**Computed Debye temperature, effective electron mass and shear modulus: crystals that contain niobium**

In this example we computed the Debye temperature, effective electron mass and shear modulus of 7 crystals that contain niobium. Every calculation used r2SCAN and was run in VASP.

| crystal | elastic Debye temperature (K) | electron mass (mₑ) | shear modulus (GPa) |
|---|---|---|---|
| TaNbIn2O8 (P2) | 461 | 1.25 | 72 |
| Nb4Co4SiGe3 (P-43m) | 505 | 0.26 | 111 |
| Nb2GaInO8 (P2) | 506 | 1.39 | 70 |
| Nb2Co2SiGe (P-4m2) | 524 | 0.25 | 114 |
| NbCoSi (half-Heusler) | 563 | 0.23 | 118 |
| NbGaO4 (P2/c) | 571 | 1.08 | 84 |
| Ca2NbAlO6 (Fm-3m) | 753 | 0.86 | 114 |

Next we compared the shear modulus with the effective electron mass. Crystals with a higher shear modulus mostly had a smaller effective electron mass, though not in every case. Not all crystals followed this. Compared with Nb4Co4SiGe3, Ca2NbAlO6 had a higher shear modulus, 114 GPa against 111 GPa, and still a larger effective electron mass, 0.86 mₑ against 0.26 mₑ. We split the table into two groups. The 4 crystals that contain oxygen had a mean effective electron mass of 1.15 mₑ, and the rest had a mean of 0.25 mₑ. Looking down the effective electron mass column, we found the largest value for Nb2GaInO8 (1.39 mₑ) and the smallest for NbCoSi (0.23 mₑ).